For 9 crystals that contain caesium we calculated the formation energy, mean nearest-neighbour distance and band gap with PBEsol in VASP 6.6.1. The values are set out in the following table. The mean atomic mass is not a calculated result: it follows directly from the chemical formula.

| crystal | structure | formation energy (eV/atom) | mean atomic mass (u) | mean nearest-neighbour distance (Å) | band gap (eV) |
|---|---|---|---|---|---|
| Cs2Mg2I3BrCl2 | Pm | -1.7046 | 84.6 | 2.873 | 3.688 |
| CsRbSn2Pb2O7 | P3 | -1.4754 | 75.6 | 2.159 | 2.780 |
| CsRbSnCl6 | F-43m | -1.5700 | 61.1 | 2.708 | 2.535 |
| CsRbO2 | Pmmn | -1.1071 | 62.6 | 2.177 | 1.799 |
| CsInSe3 | P2_1/c | -0.7039 | 96.9 | 2.721 | 1.321 |
| CsKAgBiI2Br4 | I-4m2 | -1.1308 | 106.2 | 3.033 | 0.838 |
| CsNa3Se6 | Cm | -0.6781 | 67.6 | 2.681 | 0.752 |
| Cs2PtSi2 | P-3m1 | -0.0118 | 103.4 | 2.753 | 0.371 |
| CsTi2PC | P4mm | -0.4308 | 54.3 | 2.373 | 0.000 |

A higher mean atomic mass tends to go with a larger mean nearest-neighbour distance, although not in every case. Compare CsRbSn2Pb2O7 with CsRbSnCl6: mean atomic mass 75.6 u against 61.1 u, mean nearest-neighbour distance 2.159 Å against 2.708 Å. Here the higher mean atomic mass comes with a smaller mean nearest-neighbour distance, contrary to the tendency.